**Volume per atom and density of crystals of three elements**

The table lists the volume per atom and density of 7 crystals of three elements, calculated with rev-vdW-DF2 in Quantum ESPRESSO. Mean atomic masses were determined from the formulas and are not computed results.

```
crystal  structure  volume per atom (Å³)  mean atomic mass (u)  density (g/cm³)
WSeS          P3m1                  19.3                 98.29             8.48
TaNbS4          Pm                  19.4                 67.02             5.75
AlInSe2         Cm                  27.2                 74.94             4.57
BSbP2        P-3m1                  17.7                 48.63             4.56
ZrSeS2          Pm                  22.2                 58.58             4.39
SbI3Cl8        P-1                  31.6                 65.51             3.45
Li2MgIn    Heusler                  18.7                 38.25             3.40
```

Among the entries, the highest density belongs to WSeS, at 8.48 g/cm³, and the lowest to Li2MgIn, at 3.40 g/cm³. The data show a tendency for the density to be higher in crystals whose mean atomic mass is higher. Comparing SbI3Cl8 with BSbP2 gives a counterexample. The mean atomic mass of SbI3Cl8 (65.51 u) exceeds that of BSbP2 (48.63 u), while the density of SbI3Cl8 (3.45 g/cm³) is lower than that of BSbP2 (4.56 g/cm³). Although its atoms are heavier, SbI3Cl8 is the less dense of the two, because they take up more room, 31.6 Å³ per atom against 17.7 Å³ for BSbP2. As density is the mean atomic mass divided by the volume per atom, this accounts fully for the difference. For the 3 crystals that contain sulfur, the density averages 6.21 g/cm³. The other crystals average 4.00 g/cm³.